The table lists change in volume per atom, distance to the site's neighbours and density of states near the Fermi level for 12 point defects in crystals that contain platinum, calculated at the r2SCAN level with the unnamed code.

| crystal | crystal structure | defect | change in volume (%) | mean distance to neighbours (Å) | DOS within 0.4 eV of the Fermi level (states/eV per atom) |
|---|---|---|---|---|---|
| Pt3W | I4/mmm | 11.1% Re | -0.17 | 2.7808 | 0.635 |
| AlPt3 | P4/mbm | 25% Zn | 0.07 | 2.6890 | 0.585 |
| Ga3Pt2 | P-3m1 | 3.7% Cd | 0.82 | 2.7305 | 0.220 |
| In2Pt | antifluorite | 3.85% Ga | -0.78 | 2.6516 | 0.363 |
| La8Pt5Ir | I-4 | 12.5% Hf | -3.07 | 2.7771 | 0.755 |
| NiPtSi2 | Pm | 16.7% Ge | 1.94 | 2.7260 | 0.279 |
| Al4CuPt3 | R3 | 6.25% Sn | 1.97 | 2.7060 | 0.234 |
| AlPt2 | Pnma | 12.5% Pd | -0.26 | 2.7950 | 0.339 |
| Pt8Si5Ge3 | Cm | 20% As | 2.19 | 2.6984 | 0.286 |
| PtSn2 | fluorite | Al-doped, cell of 24 atoms | -1.93 | 2.6921 | 0.309 |
| Pt2Ge | P31m | Bi-doped, cell of 54 atoms | 2.00 | 2.7865 | 0.191 |
| Al6Ni3PtRu2 | P4/mmm | 8.33% Ge | 0.49 | 2.7515 | 0.395 |

The change in volume per atom ranges from -3.07 % for La8Pt5Ir with 12.5% Hf to 2.19 % for Pt8Si5Ge3 with 20% As. Where the density of states near the Fermi level is higher, the change in volume per atom is mostly smaller. AlPt3 with 25% Zn and Al-doped PtSn2 go against this tendency: AlPt3 with 25% Zn has the higher density of states near the Fermi level (0.585 states/eV per atom against 0.309 states/eV per atom), yet its change in volume per atom is larger (0.07 % against -1.93 %).